## Comparing crystals with the rutile structure by band gaps

For 6 crystals with the rutile structure, the table gives the band gaps as calculated with SCAN. The calculations were run in GPAW 26.7.0. Before these calculations, the structures had been relaxed with a different method, r2SCAN. The mean atomic mass follows from the formula of each crystal, so it is known before any calculation is run.

```
crystal  band gap (eV)  mean atomic mass (u)
GeTe2              0.0                   109
PbO2               0.0                    80
SnO2               1.7                    50
GeO2               2.3                    35
CaF2               7.4                    26
SiO2               6.5                    20
```

As a general tendency, the band gap and the mean atomic mass move in opposite directions: crystals whose band gap is larger usually have a lower mean atomic mass. One exception is CaF2 compared with SiO2: its band gap is larger, 7.4 eV against 6.5 eV, but its mean atomic mass of 26 u is higher than the 20 u of SiO2. The series SiO2 6.5 eV, GeO2 2.3 eV, SnO2 1.7 eV, PbO2 0.0 eV differs only in one element, taken further down the same group each time. Along it, the band gap decreases at every step.